Computed lattice parameter a, Fermi velocity, density of states near the Fermi level and formation energy of crystals with the half-Heusler structure

The data set covers 20 crystals with the half-Heusler structure. For each crystal it gives lattice parameter a, Fermi velocity, density of states near the Fermi level and formation energy, calculated with PBEsol using GPAW.

```
crystal  a (Å)  mean Fermi velocity (×10⁵ m/s)  DOS within 0.2 eV of the Fermi level (states/eV per atom)  formation energy (eV/atom)
InTlPt    6.46                            9.18                                                      0.455                     -0.2595
InAuBi    6.78                            8.09                                                      0.597                     -0.0889
GaCuPt    5.71                            9.30                                                      0.407                     -0.1056
InCdGe    6.62                            8.58                                                      0.575                      0.1452
InCuAu    6.18                           10.97                                                      0.396                      0.0050
TiFeSb    5.87                            1.85                                                      1.157                     -0.4239
TiCuPt    5.76                            2.79                                                      1.317                     -0.0887
LiSnBi    7.18                            6.05                                                      0.359                     -0.0853
MgCuSn    6.15                           10.07                                                      0.337                     -0.2106
HfCoAs    5.86                            1.27                                                      1.121                     -0.2300
PtIrGe    5.75                            9.70                                                      0.316                     -0.2483
LuCdSn    6.73                            6.30                                                      0.608                     -0.1780
MgAgSn    6.44                           10.04                                                      0.349                     -0.2057
MgNiBi    6.17                            6.81                                                      0.480                     -0.2352
GaInPt    6.16                           10.84                                                      0.383                     -0.4958
MgAuSn    6.42                           10.12                                                      0.338                     -0.4917
IrMoSi    5.80                            3.84                                                      0.728                     -0.2756
CoRuSi    5.44                            2.36                                                      0.932                     -0.0523
GaAgC     5.46                            6.33                                                      0.187                      1.0937
InCuPt    5.92                            9.62                                                      0.403                     -0.0947
```

The density of states near the Fermi level ranges from 0.187 states/eV per atom for GaAgC to 1.317 states/eV per atom for TiCuPt. The densities of states near the Fermi level mostly run against the Fermi velocities. A crystal with a higher Fermi velocity usually has a lower density of states near the Fermi level. Compare InCuAu with GaAgC. The Fermi velocity of InCuAu, 10.97 ×10⁵ m/s, is higher than the 6.33 ×10⁵ m/s of GaAgC. The density of states near the Fermi level of InCuAu, 0.396 states/eV per atom, is higher than the 0.187 states/eV per atom of GaAgC. This goes against the tendency. The tendency also fails for InTlPt and LiSnBi. InTlPt has the higher Fermi velocity of the two, with 9.18 ×10⁵ m/s compared to 6.05 ×10⁵ m/s. Its density of states near the Fermi level of 0.455 states/eV per atom is nevertheless higher than the 0.359 states/eV per atom of LiSnBi. In MgCuSn 0.337 states/eV per atom, MgAgSn 0.349 states/eV per atom, MgAuSn 0.338 states/eV per atom, one element goes down its group of the periodic table. The density of states near the Fermi level rises and falls along the series. The mean density of states near the Fermi level is 0.326 states/eV per atom for the 3 crystals that contain gallium. For the remaining crystals it is 0.616 states/eV per atom.